Calculated formation energy and lattice parameter a for crystals of space group I-43m that contain nickel

Calculated formation energy and lattice parameter a for 16 crystals of space group I-43m that contain nickel. Method PBE, program VASP. The mean atomic mass needs no calculation and is given from the formula.

```
crystal       formation energy (eV/atom)   a (Å)  mean atomic mass (u)
AlNi4Re24                          0.013   9.542                 163.1
Ba3Ni4Pb4                         −0.185   8.275                 134.1
Zn5Ni2Hg6                          0.072   9.714                 126.8
Tb6Ni6As17                        −0.623  10.432                  88.9
Zn5Cd6Ni2                         −0.059   9.604                  86.1
La6Ni6As17                        −0.772  10.657                  84.8
Ba3Ga4Ni4                         −0.322   7.773                  84.2
Sm3Ni4Si4                         −0.707   7.227                  72.6
Sr3Ga4Ni4                         −0.408   7.589                  70.6
Cd2Ni3Si3As6                       0.023  10.181                  66.8
Ni3Pd2Si3As6                       0.001   9.973                  65.9
Ni3Si3Ge2As6                       0.002  10.055                  61.1
La6Ni6P17                         −0.947  10.187                  59.0
Ca3Ni4Ge4                         −0.552   7.346                  58.7
Ca3Ga4Ni4                         −0.489   7.392                  57.6
Mg6Zn2Ni3Cu2                      −0.078   9.268                  44.6
```

The table gives no clear link between mean atomic mass and lattice parameter a. The 3 crystals that contain gallium average 7.585 Å in lattice parameter a. The others average 9.420 Å. Down the group, lattice parameter a rises at each step: Ca3Ga4Ni4 7.392 Å, Sr3Ga4Ni4 7.589 Å, Ba3Ga4Ni4 7.773 Å. Range of lattice parameter a: from 7.227 Å for Sm3Ni4Si4 to 10.657 Å for La6Ni6As17.